The change in volume per atom and distance to the site's neighbours of point defects in crystals that contain zinc

The table below lists the change in volume per atom and distance to the site's neighbours of 9 point defects in crystals that contain zinc, as calculated with LDA in Quantum ESPRESSO 7.5.

| crystal | crystal structure | defect | change in volume (%) | mean distance to neighbours (Å) |
|---|---|---|---|---|
| ZnAl2 | P-3m1 | 25% Ga, −3% biaxial strain in the (0001) plane | 0.7 | 2.78 |
| Zn3BeCd4Te8 | Pm | Ga-doped, cell of 32 atoms | 1.0 | 2.73 |
| ZnHgS2 | P3m1 | 12.5% Sb | 3.7 | 2.61 |
| ZnIn2S4 | spinel | 25% Mg | -2.4 | 2.52 |
| ZnAlInS4 | I-4 | Hg-doped, cell of 35 atoms | -0.3 | 2.49 |
| Zn5CdSe3S3 | P3m1 | 20% Ga | 3.6 | 2.40 |
| ZnS | zinc blende | 12.5% Ag | 1.7 | 2.39 |
| Mg3Zn5O8 | Pm | 20% Ga | 2.0 | 1.90 |
| Zn3CdO4 | P3m1 | 16.7% Al | 0.4 | 1.85 |

The largest distance to the site's neighbours in the table belongs to ZnAl2 with 25% Ga, at 2.78 Å, and the smallest to Zn3CdO4 with 16.7% Al, at 1.85 Å. The change in volume per atom and the distance to the site's neighbours of these crystals do not appear to be related in any clear way.